Calculations with SevenNet-0 in SevenNet have given us the elastic constant C33, mean nearest-neighbour distance and elastic constant C11 of 15 crystals of four elements, which are set out in the table below.

| crystal | structure | C33 (GPa) | mean nearest-neighbour distance (Å) | C11 (GPa) |
|---|---|---|---|---|
| Na2CdFeAs2 | P-4m2 | 46.5 | 2.7934 | 41.38 |
| Mg2Cd2TeSe3 | P3m1 | 66.3 | 2.6477 | 60.00 |
| ZnCd2HgSe4 | P3m1 | 77.2 | 2.6190 | 62.96 |
| Ti4CrFe2Co | R3m | 222.6 | 2.5406 | 257.76 |
| Hf2Ru2AsP | P-6 | 230.2 | 2.5319 | 259.08 |
| Al3GaIn2P6 | P31m | 134.0 | 2.4092 | 119.36 |
| Ba2TiTaO6 | P4/mmm | 233.6 | 2.1894 | 282.13 |
| ZrHf2NbO8 | P-42m | 209.9 | 2.0479 | 372.75 |
| Mg2ZnCuO4 | P-6m2 | 218.8 | 2.0428 | 153.62 |
| ZnIn6GeN8 | P3m1 | 201.0 | 2.0386 | 191.91 |
| ZrHfGe2O6 | R3m | 106.4 | 2.0184 | 186.52 |
| TiAl2BiO6 | R3 | 214.8 | 1.9654 | 279.29 |
| TiRuCN | R3m | 307.5 | 1.9610 | 346.35 |
| Zr2TiSiO8 | I-4 | 288.9 | 1.8290 | 315.08 |
| Ti2SiGeO8 | I-4 | 199.3 | 1.7778 | 399.02 |

Looking across the table, the mean nearest-neighbour distance and the elastic constant C11 mostly move in opposite directions, so that a larger mean nearest-neighbour distance usually comes with a lower elastic constant C11. The comparison between Hf2Ru2AsP and Mg2ZnCuO4 runs the other way. Although the mean nearest-neighbour distance of Hf2Ru2AsP is larger, at 2.5319 Å against 2.0428 Å, its elastic constant C11 is higher, at 259.08 GPa against 153.62 GPa.

ZrHf2NbO8 and ZrHfGe2O6 have almost the same mean nearest-neighbour distance (2.0479 Å and 2.0184 Å), yet their elastic constant C11 differs clearly, at 372.75 GPa and 186.52 GPa. Among these crystals, Na2CdFeAs2 has the largest mean nearest-neighbour distance, at 2.7934 Å, while Ti2SiGeO8 has the smallest, at 1.7778 Å.